For 8 crystals of three elements, we compute the density and volume per atom with MACE-MPA-0, using MACE, and collect the results in the table below. We obtain the mean atomic mass from the formula, not from the calculations.

| crystal | density (g/cm³) | volume per atom (Å³) | mean atomic mass (u) |
|---|---|---|---|
| MgTi2O5 (Cmcm) | 3.5 | 11.71 | 25.00 |
| Li8IrO6 (P6_3cm) | 3.8 | 10.04 | 22.92 |
| Y2AsBr3 (P4/mmm) | 4.3 | 31.33 | 82.07 |
| Cs2HgF4 (I4/mmm) | 5.5 | 23.52 | 77.49 |
| BaNi2P2 (I4/mmm) | 5.6 | 18.66 | 63.33 |
| AlIn3N4 (P3m1) | 6.0 | 14.74 | 53.43 |
| NiAgO2 (R-3m) | 6.9 | 11.87 | 49.64 |
| SmRuSi (P4/nmm) | 7.7 | 20.17 | 93.17 |

The mean atomic mass and the volume per atom mostly rise together: a higher mean atomic mass usually comes with a larger volume per atom. The trend breaks for SmRuSi and Y2AsBr3. Although the mean atomic mass of SmRuSi is higher (93.17 u, compared with 82.07 u for Y2AsBr3), the volume per atom of SmRuSi is smaller (20.17 Å³, compared with 31.33 Å³).